The table below lists the maximum atomic spin moment and maximum gap near the Fermi level of 10 point defects in crystals that contain oxygen, all calculated with LAK in VASP. Structural relaxation was done separately, with PBEsol, before the properties were calculated.

```
crystal     crystal structure                                      defect  max. spin moment of an atom (μB)  max. gap near the Fermi level (eV)
Sr2AlSbO6               Fm-3m                Sb vacancy, cell of 39 atoms                              0.49                                 3.6
Na5ReO6                  C2/m  Na vacancy (site 2 of 3), cell of 35 atoms                              0.30                                 2.2
NiO                      R-3m                Ni vacancy, cell of 27 atoms                              1.62                                 1.9
AlRhO3               P6_3/mmc                                     16.7% N                              0.56                                 1.9
MnCr2O4                spinel                  Bi-doped, cell of 28 atoms                              4.37                                 1.7
LiIO3                    P6_3                                     16.7% N                              0.61                                 1.5
Na2NbBiO6                  R3  Na vacancy (site 1 of 2), cell of 29 atoms                              0.10                                 1.4
ZnO                 rock salt                  Cu-doped, cell of 32 atoms                              0.67                                 1.2
WO3                 ReO3 type            O interstitial, cell of 33 atoms                              1.60                                 1.1
Mg3Zn3Se5O                 R3                  In-doped, cell of 24 atoms                              0.24                                 0.8
```

In this set, the Sb vacancy in Sr2AlSbO6 stands at the top in maximum gap near the Fermi level, with 3.6 eV, and In-doped Mg3Zn3Se5O at the bottom, with 0.8 eV. For the crystals listed, the maximum gap near the Fermi level and the maximum atomic spin moment appear to vary independently of each other.